Films with (10-10) faces that contain nitrogen: calculated ionisation energy, electron affinity and surface energy

We begin with a table of 8 films with (10-10) faces that contain nitrogen. It shows the ionisation energy, electron affinity and surface energy of each crystal, calculated in VASP with PBEsol.

| crystal | crystal structure | film | ionisation energy (eV) | electron affinity (eV) | surface energy (J/m²) |
|---|---|---|---|---|---|
| Sc2InN3(10-10) | P-3m1 | 11.1 Å | 3.74 | 3.418 | 2.914 |
| ScGaN2(10-10) | R-3m | 5.4 Å | 3.56 | 2.667 | 1.622 |
| Li3N(10-10) | P6/mmm | 15.6 Å | 2.80 | 1.872 | 0.565 |
| BN(10-10) | wurtzite | 8.8 Å | 6.40 | 2.711 | 2.284 |
| Sc2AlN3(10-10) | P-3m1 | 10.7 Å | 3.97 | 3.021 | 3.210 |
| Al2Ga3SbAs3N3(10-10) | P31m | 5.1 Å | 4.74 | 4.103 | 0.407 |
| AlN(10-10) | wurtzite | 5.4 Å | 5.76 | 3.178 | 2.181 |
| Ga5InN6(10-10) | P31m | 14.6 Å | 6.03 | 4.566 | 1.771 |

Knowing the surface energy of a crystal in this table does not allow a reliable guess at its ionisation energy.